Crystals of space group Cmcm: bulk modulus, Grüneisen parameter, Debye temperature and linear thermal expansion coefficient at 300 K

This table holds calculated values of the bulk modulus, Grüneisen parameter, Debye temperature and linear thermal expansion coefficient at 300 K for 10 crystals of space group Cmcm, obtained with PBEsol in VASP 6.6.1.

| crystal | bulk modulus (GPa) | Grüneisen parameter at 300 K | elastic Debye temperature (K) | linear thermal expansion at 300 K (×10⁻⁶/K) |
|---|---|---|---|---|
| VAlB | 182 | 1.43 | 826.9 | 7.59 |
| TiSi2 | 141 | 1.44 | 723.5 | 8.82 |
| TiSi | 155 | 1.45 | 639.6 | 7.64 |
| ZrSi2 | 135 | 1.45 | 588.0 | 8.09 |
| Si | 82 | 0.17 | 551.2 | 1.11 |
| ScVO4 | 87 | 0.52 | 520.3 | 5.06 |
| HfSi2 | 142 | 1.49 | 462.2 | 8.27 |
| CdSO4 | 60 | 0.54 | 354.4 | 6.84 |
| K2AgP | 25 | 1.47 | 217.0 | 28.70 |
| Sn | 36 | 0.33 | 182.5 | 3.32 |

- Crystals with a larger linear thermal expansion coefficient at 300 K tend to have a larger Grüneisen parameter as well, though the relation is not strict.
- An exception is TiSi2: its linear thermal expansion coefficient at 300 K of 8.82 ×10⁻⁶/K is larger than that of TiSi (7.64 ×10⁻⁶/K), while its Grüneisen parameter of 1.44 is smaller than that of TiSi (1.45).
- The linear thermal expansion coefficient at 300 K is largest for K2AgP, at 28.70 ×10⁻⁶/K, and smallest for Si, at 1.11 ×10⁻⁶/K.
- Along TiSi2 8.82 ×10⁻⁶/K, ZrSi2 8.09 ×10⁻⁶/K, HfSi2 8.27 ×10⁻⁶/K, where one element moves down its group of the periodic table, the linear thermal expansion coefficient at 300 K goes up at some steps and down at others.